In this section I turn to 16 films with (001) faces. Their band gap, electron affinity and ionisation energy, as listed below, come from calculations with LDA that I carried out in VASP. The atomic positions and cell shapes are those obtained by an earlier relaxation with PBE.

```
crystal       crystal structure                   film  band gap (eV)  electron affinity (eV)  ionisation energy (eV)
Sc4InN5(001)               I4/m                  6.8 Å            1.1                     3.2                    4.30
Ge5Sn(001)                 C2/m       10.7 Å, H-capped            0.4                     4.3                    4.69
BaO2(001)                I4/mmm                 10.4 Å            2.3                     2.5                    4.74
Ge(001)                 diamond        4.3 Å, H-capped            1.8                     3.8                    5.60
Sn(001)                 diamond        5.0 Å, H-capped            1.5                     4.1                    5.61
Ti3S2O4(001)                  –  9 Å, S at the surface            0.5                     5.8                    6.34
ZrHfO4(001)              P2_1/c                  8.1 Å            3.2                     3.5                    6.67
MgGeO3(001)                C2/m                  5.9 Å            2.2                     4.9                    7.10
Ga2O3(001)                 C2/m                 11.4 Å            0.9                     6.2                    7.14
CsAlBr4(001)               Pnma                 10.3 Å            4.1                     3.1                    7.15
ScTaO4(001)                P2/c                  5.1 Å            2.8                     4.4                    7.16
LaNbO4(001)              I4_1/a                  8.8 Å            3.8                     3.4                    7.22
TiO2(001)                  C2/m                  6.3 Å            2.4                     4.9                    7.24
HfO2(001)                  Pbca                 15.3 Å            3.5                     4.1                    7.59
SiGeO4(001)                P2_1                 21.4 Å            2.4                     5.9                    8.35
SiO2(001)              P4_12_12                  8.8 Å            3.5                     4.9                    8.39
```

The highest ionisation energy in the table belongs to SiO2(001) and the lowest to Sc4InN5(001). There is a tendency, though not a strict one, for the ionisation energy to increase with the band gap. A counterexample: BaO2(001) (band gap 2.3 eV, ionisation energy 4.74 eV) and Ga2O3(001) (band gap 0.9 eV, ionisation energy 7.14 eV). The band gap of BaO2(001) is larger, yet its ionisation energy is lower. Averaged over the 11 crystals that contain oxygen, the ionisation energy is 7.09 eV. For the remaining crystals the mean is 5.47 eV.